**Calculated outward shift of the neighbours, density of states near the Fermi level, maximum shift of a host atom and defect formation energy for point defects in crystals that contain carbon**

The table lists the outward shift of the neighbours, density of states near the Fermi level, maximum shift of a host atom and defect formation energy of 15 point defects in crystals that contain carbon, calculated with LDA in the unnamed code.

| crystal | crystal structure | defect | mean outward shift of neighbours (Å) | DOS within 0.4 eV of the Fermi level (states/eV per atom) | max. shift of a host atom (Å) | defect formation energy (eV) |
|---|---|---|---|---|---|---|
| Si3Ge3Sn2C2 | R3m | Ge-on-Sn antisite (4-fold site), cell of 30 atoms | −0.16 | 0.154 | 0.2 | −0.731 |
| Si2Pb3C | I-4m2 | Pb vacancy (next to 4 Si), cell of 29 atoms | −1.09 | 0.275 | 1.2 | −0.191 |
| HfTa2C3 | Immm | C vacancy (site 1 of 2), cell of 29 atoms | 0.08 | 0.273 | 0.1 | 0.877 |
| Hf5NbC6 | P-3m1 | C vacancy (site 1 of 3), cell of 47 atoms | 0.06 | 0.233 | 0.1 | 1.587 |
| NbSiC2 | P6_3mc | Si-on-C antisite (next to 1 Nb and 3 Si), cell of 32 atoms | 0.30 | 0.370 | 0.7 | 1.616 |
| Ti5Al2C3 | R-3m | Al-on-Ti antisite (site 3 of 3), cell of 40 atoms | 0.03 | 0.352 | 0.0 | 1.781 |
| Nb4P3C | P3m1 | Nb vacancy (site 7 of 8), cell of 47 atoms | −0.23 | 0.418 | 0.3 | 1.834 |
| Hf4CN2 | I4/mmm | C vacancy, cell of 34 atoms | 0.03 | 0.462 | 0.1 | 2.354 |
| Si3GeSnC3 | P3m1 | C vacancy (site 1 of 3), cell of 31 atoms | −0.21 | 0.126 | 0.9 | 2.598 |
| Nb2CN | R-3m | Nb vacancy, cell of 27 atoms | 0.04 | 0.336 | 0.1 | 3.006 |
| Ta4GeC3 | P-43m | Ta vacancy, cell of 63 atoms | 0.11 | 0.417 | 0.5 | 3.933 |
| CaHfNi2C2 | P-4m2 | Ca vacancy, cell of 23 atoms | 0.00 | 0.518 | 0.1 | 4.375 |
| Ti4VCrC4 | C2/m | Ti vacancy (site 1 of 2), cell of 29 atoms | −0.03 | 0.553 | 0.1 | 4.458 |
| Ta2Nb4C3 | Cm | Nb vacancy (site 4 of 4), cell of 26 atoms | 0.09 | 0.487 | 0.1 | 5.135 |
| Zr3Hf3C2N2 | Pm | Zr vacancy (next to 3 C), cell of 29 atoms | 0.06 | 0.463 | 0.1 | 5.260 |

On the whole, entries whose density of states near the Fermi level is higher also show a higher defect formation energy. The Pb vacancy in Si2Pb3C runs against this trend: its density of states near the Fermi level is higher than that of the C vacancy in Si3GeSnC3 (0.275 states/eV per atom against 0.126 states/eV per atom), yet its defect formation energy, at −0.191 eV, is lower than the 2.598 eV of the C vacancy in Si3GeSnC3. Compare the C vacancy in Hf4CN2 and the Zr vacancy in Zr3Hf3C2N2. Their densities of states near the Fermi level are close, 0.462 states/eV per atom and 0.463 states/eV per atom, yet their defect formation energies are 2.354 eV and 5.260 eV. Mean defect formation energy: 0.823 eV for the 4 crystals that contain silicon, 3.145 eV for the others.

The defects are neutral, and their energies are for atoms exchanged with the pure elements.